Point defects in crystals that contain platinum: distance to the site's neighbours and change in volume per atom

We calculated the distance to the site's neighbours and change in volume per atom of 6 point defects in crystals that contain platinum with PET-OMat-S, using UPET 0.3.1, and collected the results in the table below.

| crystal | crystal structure | defect | mean distance to neighbours (Å) | change in volume (%) |
|---|---|---|---|---|
| CoNiPt | P3m1 | 25% Cu | 2.627 | 0.65 |
| Fe2Co2Ni3Pt | P4mm | Au-doped, cell of 32 atoms | 2.632 | 2.08 |
| ZnAl2Ga2Pt | R3m | 12.5% Cd | 2.686 | 1.42 |
| Co3Ni2Pt3 | R3m | 8.33% Cu | 2.693 | −1.10 |
| PdPtSi2 | Pmc2_1 | 25% Sn, +2.4% biaxial strain in the (010) plane | 2.796 | 6.10 |
| Al5PtW2 | P4/mmm | Zn-doped, cell of 32 atoms | 2.823 | −0.22 |

The distance to the site's neighbours does not follow the change in volume per atom in any clear way. The change in volume per atom is largest for PdPtSi2 with 25% Sn (6.10 %) and smallest for Co3Ni2Pt3 with 8.33% Cu (−1.10 %).